Calculations with PBE+D3 in VASP 6.6.1 give the band gaps shown here. The set holds 12 crystals that contain selenium. Each crystal structure was first relaxed with PBE+D3(BJ), then used in these calculations. Unlike the other values, the mean atomic mass is not computed. It is read off the formula.

\begin{tabular}{lrr}
\hline
crystal & band gap (eV) & mean atomic mass (u) \\
\hline
NaGaSeS (P3m1) & 0.000 & 50.9 \\
Al4Te2SeS (P3m1) & 0.880 & 59.3 \\
InCuP2Se6 (P-31c) & 0.172 & 71.4 \\
GeSn4Se10 (P-3m1) & 0.000 & 89.1 \\
GaIn3Se4 (Pm) & 0.295 & 91.3 \\
SnSe2 (CdI2 type) & 0.332 & 92.2 \\
InSb3Se6 (R3m) & 0.197 & 95.4 \\
AlAuSe2 (Pmn2\_1) & 0.347 & 95.5 \\
InSe (C2/m) & 0.583 & 96.9 \\
InSe (P6\_3/mmc) & 0.320 & 96.9 \\
Bi4AsSe4Br (C2/m) & 0.000 & 130.7 \\
BiSbTe2Se (R3m) & 0.211 & 133.0 \\
\hline
\end{tabular}

Knowing the band gap of a crystal here does not help predict its mean atomic mass. Calculations of this kind do not show whether all of these crystals can be made. Some exist only on paper.